## Table of calculated band gaps for crystals that contain niobium

The table below lists the band gaps of 6 crystals that contain niobium, calculated at the PBEsol level with SIESTA. Unlike the other columns, the mean atomic mass was obtained from the formula rather than from the calculations.

| crystal | band gap (eV) | mean atomic mass (u) |
|---|---|---|
| HfNb3C4 (Pm-3m) | 0.0 | 63 |
| Ba2LaNbO6 (C2/m) | 3.1 | 60 |
| NbAlSe2O2 (Cmmm) | 0.0 | 52 |
| K2TaNbO6 (Cm) | 1.8 | 45 |
| NbVRu2O8 (Immm) | 0.0 | 39 |
| TaNbH2O6 (R3) | 2.2 | 37 |

Comparing the mean atomic mass with the band gap, we find no clear trend in this table.